### Elastic constant C33 and Poisson's ratio of crystals that contain tin

The table lists elastic constant C33 and Poisson's ratio for 9 crystals that contain tin. All values are calculated with PBEsol in the unnamed code.

```
crystal	structure	C33 (GPa)	Poisson's ratio
SnN3	R-3m	190.87	0.292
MgCdSn2P4	I-4	84.50	0.307
CdSn4Te5	I4	122.01	0.285
AgAuPd2Sn	P3m1	214.85	0.413
MgTiZnSnO6	R3	219.73	0.326
GeSnSeS	R3m	58.23	0.244
Sr2MnSnO6	P-3m1	246.23	0.323
CdCu3SiSnO8	R3m	172.45	0.397
SiGe3Sn2	P3m1	122.01	0.250
```

Mostly, a crystal with a higher elastic constant C33 also has a higher Poisson's ratio. Sr2MnSnO6 and AgAuPd2Sn go against this. Sr2MnSnO6 has the higher elastic constant C33 (246.23 GPa against 214.85 GPa) but a lower Poisson's ratio (0.323 against 0.413).